Calculated mean nearest-neighbour distance and surface energy of films with (001) faces that contain sulfur

This table collects mean nearest-neighbour distance and surface energy for 7 films with (001) faces that contain sulfur, all obtained from PET-OMat-S calculations in UPET 0.3.1.

| crystal | crystal structure | film | mean nearest-neighbour distance (Å) | surface energy (J/m²) |
|---|---|---|---|---|
| Cr3S4(001) | C2/m | 5.4 Å | 2.186 | 1.0 |
| CuAsS(001) | Pnma | 10.7 Å | 2.239 | 0.9 |
| V4GaS8(001) | F-43m | 4.8 Å | 2.281 | 0.3 |
| GaW4S8(001) | F-43m | 14.7 Å | 2.340 | 0.4 |
| BiS2(001) | C2/m | 13.2 Å | 2.423 | 0.1 |
| KMnS2(001) | C2/c | 12.2 Å | 2.439 | 0.5 |
| WSBr(001) | F-43m | 10.1 Å | 2.496 | 0.2 |

The mean nearest-neighbour distance is largest for WSBr(001), at 2.496 Å, and smallest for Cr3S4(001), at 2.186 Å. The surface energy and the mean nearest-neighbour distance tend to move in opposite directions. Where the surface energy is higher, the mean nearest-neighbour distance is mostly smaller. One exception is KMnS2(001) against V4GaS8(001): KMnS2(001) has the higher surface energy (0.5 J/m² against 0.3 J/m²), yet its mean nearest-neighbour distance is larger (2.439 Å against 2.281 Å).